Calculated here with PET-OMAD-S in UPET 0.3.1: mean nearest-neighbour distance and formation energy of 15 crystals that contain tungsten, one row per crystal. The mean atomic mass is not a calculated result but follows directly from the formula.

| crystal | structure | mean nearest-neighbour distance (Å) | mean atomic mass (u) | formation energy (eV/atom) |
|---|---|---|---|---|
| Mg2CdWTe6 | I4/m | 2.801 | 111.05 | 0.0506 |
| Ta5W4Mo | P4/mmm | 2.773 | 173.61 | −0.0942 |
| PtIrW2 | Pmm2 | 2.731 | 188.75 | −0.2847 |
| WMo2 | Fmmm | 2.715 | 125.25 | −0.0011 |
| Ta2W3Si5Ge5 | Cm | 2.641 | 94.47 | −0.2714 |
| Ru3W | R-3m | 2.632 | 121.76 | 0.3917 |
| NbW3Si8 | Cmmm | 2.612 | 72.43 | −0.4744 |
| W3Si4Ge2 | Fmm2 | 2.603 | 89.90 | −0.2861 |
| W3MoSi7Ge | I4mm | 2.596 | 76.39 | −0.4248 |
| Zr3Zn4W3 | Amm2 | 2.512 | 108.67 | 0.0975 |
| WMoGe2 | P2_1 | 2.489 | 106.26 | −0.0933 |
| TaWMo3P5 | P3m1 | 2.449 | 80.75 | −0.7542 |
| W4MoN5 | P-6m2 | 2.172 | 90.13 | −0.3480 |
| ZrVWC3 | P3m1 | 2.155 | 60.34 | −0.4549 |
| TaW2MoN4 | P3m1 | 1.966 | 87.58 | −0.3920 |

On the whole, mean atomic mass and formation energy rise together. Where the mean atomic mass is higher, the formation energy is mostly higher too. An exception is PtIrW2 against Zr3Zn4W3. Its mean atomic mass is higher (188.75 u against 108.67 u), yet its formation energy is lower (−0.2847 eV/atom against 0.0975 eV/atom).

Also off the trend are Ta5W4Mo and Mg2CdWTe6. The mean atomic mass of Ta5W4Mo is higher (173.61 u against 111.05 u), while its formation energy is lower than that of Mg2CdWTe6 (−0.0942 eV/atom against 0.0506 eV/atom). Looking down the formation energy column, the values run from −0.7542 eV/atom for TaWMo3P5 to 0.3917 eV/atom for Ru3W.